Calculated volume per atom and band gap for crystals that contain gallium

What follows is a table of volume per atom and band gap for 11 crystals that contain gallium, computed with PBEsol+D3(BJ) in SIESTA 5.4.2. The column for mean atomic mass doesn't depend on the calculations at all, only on the formula.

\begin{tabular}{lrrrr}
\hline
crystal & structure & volume per atom (Å³) & band gap (eV) & mean atomic mass (u) \\
\hline
Ga2TeSe & R3m & 26.09 & 0.2 & 86.50 \\
Al4GaSb2As3 & I-4m2 & 24.91 & 0.7 & 64.59 \\
Ga3As2P & Imm2 & 21.62 & 1.1 & 65.00 \\
Ga2AsP & R3m & 21.21 & 1.1 & 61.34 \\
GaAl3As4 & P-43m & 22.64 & 1.2 & 56.29 \\
Ga2AsP & P-4m2 & 21.24 & 1.2 & 61.34 \\
Al2GaP3 & Imm2 & 20.11 & 1.4 & 36.10 \\
Al3GaP4 & P-43m & 20.12 & 1.5 & 34.32 \\
GaInO3 & R3c & 11.02 & 1.6 & 46.51 \\
Ga3AlN4 & I-42m & 11.07 & 2.5 & 36.52 \\
Al2GaN3 & I-4m2 & 10.67 & 3.1 & 27.62 \\
\hline
\end{tabular}

- Crystals with a larger volume per atom mostly have a smaller band gap, though not in every case.
- An exception shows up with GaAl3As4, whose volume per atom of 22.64 Å³ is larger than that of Ga2AsP (R3m) (21.21 Å³). Its band gap, 1.2 eV, is nonetheless larger than the 1.1 eV of Ga2AsP (R3m).
- Of all entries, Ga2TeSe shows the largest volume per atom, 26.09 Å³, and Al2GaN3 the smallest, 10.67 Å³.